For 6 crystals of space group R-3m that contain phosphorus, the table lists density, formation energy and volume per atom. These are calculated values, obtained with LDA in the unnamed plane-wave code. The mean atomic mass isn't a calculated result, of course: it follows directly from the formula.

```
crystal  density (g/cm³)  formation energy (eV/atom)  mean atomic mass (u)  volume per atom (Å³)
LaY4P5               4.8                     -1.6706                    65                22.365
Mg6As3P              3.0                     -0.4791                    40                22.120
Zn6As3P              5.8                      0.0600                    65                18.621
Cd6As3P              6.5                      0.1395                    93                23.905
P4Te3                5.7                      0.1617                    72                21.203
Hg6As3P              9.8                      0.3217                   146                24.685
```

The table suggests that the mean atomic mass tends to be higher in crystals whose formation energy is higher, at least as a rule. Take Mg6As3P and LaY4P5, which do not fit: the formation energy of Mg6As3P is higher (-0.4791 eV/atom, against -1.6706 eV/atom for LaY4P5), whilst its mean atomic mass is lower (40 u, against 65 u). Down the group, the formation energy climbs step by step: Zn6As3P 0.0600 eV/atom, Cd6As3P 0.1395 eV/atom, Hg6As3P 0.3217 eV/atom. Of all the crystals here, Hg6As3P has the highest formation energy (0.3217 eV/atom) and LaY4P5 the lowest (-1.6706 eV/atom).